## Crystals of space group P3m1 that contain antimony: lattice parameter a and formation energy

This page gathers lattice parameter a and formation energy for 8 crystals of space group P3m1 that contain antimony. None of these numbers are measured. They come from PBEsol calculations run in SIESTA.

| crystal | a (Å) | formation energy (eV/atom) |
|---|---|---|
| NiAuPdSb | 3.859 | 0.21 |
| AlIn5Sb4N2 | 4.217 | 0.15 |
| InAlSb2 | 4.487 | -0.08 |
| Al3In3Sb2N4 | 3.415 | -0.21 |
| Al3GaSb2As2 | 4.193 | -0.21 |
| AlIn5Sb4As2 | 4.488 | -0.12 |
| GaInSb2 | 4.479 | -0.07 |
| AlGa3Sb4 | 4.346 | -0.11 |

AlIn5Sb4As2 comes out on top in lattice parameter a, at 4.488 Å, while Al3In3Sb2N4 sits at the bottom with 3.415 Å. Sorting by formation energy does not bring any clear order into lattice parameter a for this set.